The table below gives the band gap, ionisation energy and electron affinity of 11 films with (11-20) faces, as calculated with HSE06@PBE in GPAW 26.7.0. These calculations start from structures that had been relaxed with r2SCAN.

| crystal | crystal structure | film | band gap (eV) | ionisation energy (eV) | electron affinity (eV) |
|---|---|---|---|---|---|
| InAlSb2(11-20) | P3m1 | 6.7 Å | 1.08 | 5.280 | 4.203 |
| Al2SbP(11-20) | P3m1 | 6.1 Å | 1.20 | 5.474 | 4.277 |
| GaInP2(11-20) | R3m | 8.0 Å | 2.01 | 5.696 | 3.683 |
| ZnHgS2(11-20) | R3m | 7.9 Å | 2.34 | 6.574 | 4.232 |
| YTlS2(11-20) | R-3m | 7.9 Å | 2.52 | 5.212 | 2.692 |
| CdZnS2(11-20) | R3m | 11.8 Å | 2.81 | 6.701 | 3.892 |
| MgCdS2(11-20) | P3m1 | 8.1 Å | 3.46 | 7.004 | 3.546 |
| BaS(11-20) | NiAs type | 4.4 Å | 3.47 | 5.323 | 1.852 |
| Al2O3(11-20) | R3m | 9.1 Å | 5.16 | 7.994 | 2.832 |
| NaBiF4(11-20) | R-3m | 4.0 Å | 6.02 | 7.958 | 1.941 |
| RbAsF6(11-20) | R-3 | 3.8 Å | 8.33 | 11.024 | 2.698 |

Taken as a whole, the table shows a smaller band gap for crystals whose electron affinity is larger. Compare RbAsF6(11-20) and BaS(11-20): the electron affinity is larger for RbAsF6(11-20) (2.698 eV against 1.852 eV), whereas the band gap of RbAsF6(11-20) is larger (8.33 eV against 3.47 eV). This does not follow the tendency. Of the crystals in the table, RbAsF6(11-20) has the largest band gap, at 8.33 eV, and InAlSb2(11-20) the smallest, at 1.08 eV.